# Crystals of three elements: density and electron–phonon coupling constant

For 16 crystals of three elements, the density and electron–phonon coupling constant were calculated with PBEsol, using the unnamed plane-wave code, and are given in the following table.

| crystal | structure | density (g/cm³) | electron–phonon coupling λ |
|---|---|---|---|
| NbSiC2 | P6_3mc | 4.9 | 0.73 |
| Zr2TiSi2 | P4/mbm | 5.5 | 0.36 |
| TaAl6Cu | P4/mmm | 5.5 | 0.93 |
| ZrTi3N4 | Pm-3m | 6.0 | 0.77 |
| NbVN2 | P3m1 | 6.1 | 0.78 |
| ScPdSi | P-62m | 6.2 | 0.42 |
| TiMoC2 | P-3m1 | 6.7 | 0.80 |
| AlGa2Co2 | P-3m1 | 7.1 | 0.33 |
| AlGaNi2 | Heusler | 7.6 | 0.36 |
| AlCu2Ag | P4mm | 8.1 | 0.31 |
| Ti3Zn2W | P4/mmm | 8.3 | 0.40 |
| In3Ni2Ag | Cmmm | 8.6 | 0.28 |
| InPd6Sn | Fm-3m | 11.6 | 0.28 |
| NiCu2Pt | P4/mmm | 13.1 | 0.22 |
| TaNb2W5 | I4/mmm | 16.4 | 0.20 |
| AgPt2Ru | P3m1 | 16.6 | 0.58 |

A higher density goes, as a rule, with a smaller electron–phonon coupling constant. Of AgPt2Ru and AlCu2Ag, it is AgPt2Ru that has the higher density (16.6 g/cm³, against 8.1 g/cm³ for AlCu2Ag). Its electron–phonon coupling constant, however, is larger: 0.58 against 0.31. The density hardly distinguishes NbVN2 from ScPdSi (6.1 g/cm³ against 6.2 g/cm³). The electron–phonon coupling constant, however, is 0.78 for NbVN2 and 0.42 for ScPdSi.